Results for crystals of three elements: Poisson's ratios

The table below lists the Poisson's ratios of 8 crystals of three elements, which we calculate with MACE-MPA-0 in MACE. Unlike the other values, the mean atomic mass follows from the formula and requires no calculation.

| crystal | Poisson's ratio | mean atomic mass (u) |
|---|---|---|
| ScTaGa2 (Pmmm) | 0.29 | 91 |
| Li2IBr (P4/mmm) | 0.24 | 55 |
| Zr3HfS8 (Pm) | 0.30 | 59 |
| NbReW (Cmme) | 0.33 | 154 |
| Zn5CdO6 (P3m1) | 0.37 | 45 |
| VMoSi (half-Heusler) | 0.42 | 58 |
| BaBe3O4 (P-62c) | 0.27 | 29 |
| AlInBi2 (R3m) | 0.36 | 140 |

VMoSi has the highest Poisson's ratio in the table, 0.42, and Li2IBr has the lowest, 0.24. The table shows no clear relation between the mean atomic mass and the Poisson's ratio. Although Zr3HfS8 and VMoSi share almost the same mean atomic mass (59 u and 58 u), their Poisson's ratio is clearly different, 0.30 and 0.42.